### Crystals that contain tin, with elastic constant C13, volume per atom and elastic constant C12

Here are 9 crystals that contain tin. The elastic constant C13, volume per atom and elastic constant C12 in each row come from PET-OMat-S calculations run in UPET.

| crystal | structure | C13 (GPa) | volume per atom (Å³) | C12 (GPa) |
|---|---|---|---|---|
| Sn3Sb4 | P6_3/m | 14.71 | 38.927 | 18 |
| La6AlSn | P4/mmm | 31.25 | 31.505 | 30 |
| SnO2 | R32 | 24.62 | 26.621 | 12 |
| HoRu2Sn2 | I4/mmm | 96.92 | 21.585 | 90 |
| CuAg2Sn | P3m1 | 61.07 | 18.587 | 74 |
| Zn3Pt3Sn2 | P-6m2 | 105.05 | 17.304 | 102 |
| NiCu2AuSn2 | I4mm | 91.71 | 16.894 | 80 |
| Ni3Ag3Sn2 | R3m | 71.86 | 16.102 | 106 |
| Ti3Fe6Sn2C | P-3m1 | 107.77 | 12.668 | 114 |

Crystals with a higher elastic constant C12 mostly have a higher elastic constant C13 too. Compare Ni3Ag3Sn2 and HoRu2Sn2. The elastic constant C12 of Ni3Ag3Sn2 is higher, 106 GPa against 90 GPa, but its elastic constant C13 is lower: 71.86 GPa against 96.92 GPa. The elastic constant C12 ranges from 12 GPa for SnO2 up to 114 GPa for Ti3Fe6Sn2C.